# Table of lattice parameter a and band gap for crystals of space group Pnma that contain sulfur

The table lists lattice parameter a and band gap for 6 crystals of space group Pnma that contain sulfur, calculated with PBEsol in SIESTA 5.4.2.

| crystal | a (Å) | band gap (eV) |
|---|---|---|
| CsSO2F | 9.1271 | 4.204 |
| CsCSN | 7.8385 | 4.059 |
| KNaS | 7.7377 | 2.548 |
| TaCuS3 | 9.3715 | 0.372 |
| InS | 9.2378 | 0.000 |
| CuAsS | 11.3063 | 0.000 |

The lattice parameter a ranges from 7.7377 Å for KNaS up to 11.3063 Å for CuAsS. In most pairs, the crystal with the larger lattice parameter a has the smaller band gap. Compare CsSO2F with KNaS. With 9.1271 Å, CsSO2F has a larger lattice parameter a than KNaS (7.7377 Å), and still its band gap of 4.204 eV is larger than that of KNaS, which is 2.548 eV.

Band gaps calculated with PBEsol are usually smaller than measured ones.